For this report, 10 crystals of space group I-4m2 that contain selenium were studied. Their Debye temperature, elastic constant C12 and lattice parameter a, as calculated with SevenNet-0 in SevenNet 0.13.0, are shown in the table. Calculations of this kind say nothing about whether all of these crystals can be made, and a few of them are known only on paper.

```
crystal     elastic Debye temperature (K)  C12 (GPa)  a (Å)
Cd5TeSe2S2                         169.82       27.8   4.35
Mg3Se2S                            285.03       24.4   4.17
Ga2CuPSe2                          257.66       39.5   3.92
In2CuPSe2                          227.37       31.4   4.19
Zn3Te2Se                           196.24       26.5   4.27
Hg3Se2S                            126.17       29.9   4.37
Zn3Se2S                            268.49       33.4   3.99
Mg3Te2Se                           209.53       21.3   4.46
Al2CuPSe2                          297.88       38.6   3.90
Cd3Se2S                            180.74       30.4   4.33
```

The Debye temperature and the lattice parameter a tend to move in opposite directions, so a higher Debye temperature usually comes with a smaller lattice parameter a. An exception is Mg3Se2S: its Debye temperature is higher than that of Ga2CuPSe2 (285.03 K against 257.66 K), yet its lattice parameter a is larger (4.17 Å against 3.92 Å).

The same kind of deviation appears for Mg3Te2Se and Cd5TeSe2S2. The Debye temperature of Mg3Te2Se is higher (209.53 K against 169.82 K), while its lattice parameter a, 4.46 Å, is larger than the value of 4.35 Å for Cd5TeSe2S2. If the table is split, the 3 crystals that contain phosphorus give a mean Debye temperature of 260.97 K, and the remaining crystals give 205.15 K. The series Al2CuPSe2 297.88 K, Ga2CuPSe2 257.66 K, In2CuPSe2 227.37 K changes only one element, which moves down a group of the periodic table. The Debye temperature decreases at each step.